I calculated the minimum direct gaps of 14 crystals of space group P3m1 with B3LYP in VASP 6.6.1 and list the results in the table below. All structures were relaxed with r2SCAN prior to the calculations reported here. The mean atomic mass in the table is not a result of the calculations but follows directly from each formula.

| crystal | mean atomic mass (u) | minimum direct gap (eV) |
|---|---|---|
| Al5InN6 | 27.8 | 3.1 |
| Cd8TeSe3S4 | 87.0 | 1.1 |
| Ga5InN6 | 45.6 | 2.4 |
| HgCdTe2 | 142.1 | 0.8 |
| Sc2InBN4 | 33.9 | 2.4 |
| MgCdTe2 | 98.0 | 2.5 |
| CdPbTe2 | 143.7 | 2.3 |
| Al2InBN4 | 29.5 | 2.8 |
| In6As5P | 91.2 | 0.8 |
| Zr2HfPb3Se9 | 112.9 | 1.5 |
| In2BN3 | 47.1 | 1.7 |
| Al2BN3 | 17.8 | 6.4 |
| Zn6Te3Se2S | 80.4 | 1.7 |
| Mg8TeSe3S4 | 42.9 | 2.7 |

Crystals with a higher mean atomic mass tend to have a smaller minimum direct gap. An exception: MgCdTe2 has a higher mean atomic mass than In2BN3 (98.0 u against 47.1 u), yet its minimum direct gap of 2.5 eV is larger than the 1.7 eV of In2BN3. Likewise, the mean atomic mass of CdPbTe2 (143.7 u) is higher than that of Cd8TeSe3S4 (87.0 u), while the minimum direct gap of CdPbTe2 (2.3 eV) is larger than that of Cd8TeSe3S4 (1.1 eV). Averaged over the 3 crystals that contain aluminium, the minimum direct gap is 4.1 eV. The remaining crystals average 1.8 eV. Calculations of this type leave open whether each crystal can be made. Several of them are known only on paper.